### Crystals that contain oxygen: effective electron masses

I calculated the effective electron masses of 17 crystals that contain oxygen with r2SCAN, running VASP, and set out the values in the table below. The atomic positions and cell shapes are those obtained by an earlier relaxation with PBEsol. Unlike the other columns, the mean atomic mass requires no calculation of the kind described here, since it is fixed by the formula.

```
crystal     structure  mean atomic mass (u)  electron mass (mₑ)
K2TaNbO6        Fm-3m                  44.8                0.42
ScInCd3O6         R3m                  53.9                0.21
ZrSnPb2O6        P4mm                  72.0                0.36
Na3PN2O6         Imm2                  18.7                2.26
HfSiGeSnO8         C2                  43.8                0.71
BaSrHfTiO6       Pmmm                  54.7                0.68
SiO2             Ima2                  20.0                0.59
SiGeSn2O8          C2                  38.8                0.47
K2SiSnCO7      P2_1/m                  29.1                0.65
HfTiPb2O6         R3m                  73.7                1.29
Li8PbO6           R-3                  23.9                0.73
MoTe2O9          Cmmm                  41.3                0.36
ZrWO5            I4mm                  50.7                0.46
Al2GaInO6          Pm                  33.5                0.33
SiGeSn2O8        Pmmm                  38.8                0.25
Mg2ZrHfO6      P4/mmm                  41.4                0.30
Ga2SiGeO7          Cm                  32.0                0.34
```

The effective electron mass gives little indication of the mean atomic mass here. The two do not appear to be related in any clear way. The largest effective electron mass in the table belongs to Na3PN2O6 and the smallest to ScInCd3O6.